The table that follows gives calculated values of minimum direct gap, ionisation energy and electron affinity for 13 films that contain aluminium. All calculations were run in CP2K with LDA. For the structures themselves, a prior relaxation with PBEsol was used.

\begin{tabular}{lrrrrr}
\hline
crystal & crystal structure & film & minimum direct gap (eV) & ionisation energy (eV) & electron affinity (eV) \\
\hline
Al4GaP5(100) & Imm2 & 5.8 Å & 0.53 & 5.7 & 5.36 \\
InAlN2(100) & Pmn2\_1 & 4.9 Å & 0.73 & 5.5 & 4.76 \\
GaAlN2(100) & P-4m2 & 11.0 Å & 2.25 & 5.9 & 3.92 \\
Al5As4P(100) & I-4 & 13.4 Å & 0.56 & 4.9 & 4.48 \\
Al3InBi3As(010) & Cm & 4.4 Å & 1.49 & 5.0 & 3.73 \\
Al6As5P(010) & Cm & 6.0 Å & 0.34 & 5.5 & 5.17 \\
AlIn2Sb2P(010) & Cm & 4.4 Å & 1.54 & 5.3 & 3.83 \\
Al2In2AsN3(010) & Cm & 3.5 Å & 1.87 & 5.5 & 3.66 \\
AlAgO2(11-20) & R-3m & 5.8 Å & 1.47 & 5.6 & 4.16 \\
AlAs(10-10) & wurtzite & 6.9 Å & 1.76 & 5.5 & 3.91 \\
ScAlN2(11-20) & R-3m & 9.1 Å & 1.25 & 4.0 & 3.24 \\
Al2PN(11-20) & P3m1 & 6.9 Å & 1.48 & 5.4 & 3.94 \\
ScAlIn2As4(11-20) & P3m1 & 8.4 Å & 1.20 & 5.3 & 4.08 \\
\hline
\end{tabular}

Within this set, GaAlN2(100) shows the largest minimum direct gap and Al6As5P(010) the smallest. The table shows a general tendency for the electron affinity to decrease with increasing minimum direct gap, even if individual crystals depart from it. The tendency is not without exceptions. Thus GaAlN2(100) has a larger minimum direct gap than ScAlN2(11-20) (2.25 eV against 1.25 eV), yet its electron affinity is larger: 3.92 eV compared with 3.24 eV. Of the crystals listed, 5 contain phosphorus. Their mean minimum direct gap is 0.89 eV, against 1.50 eV for the remainder.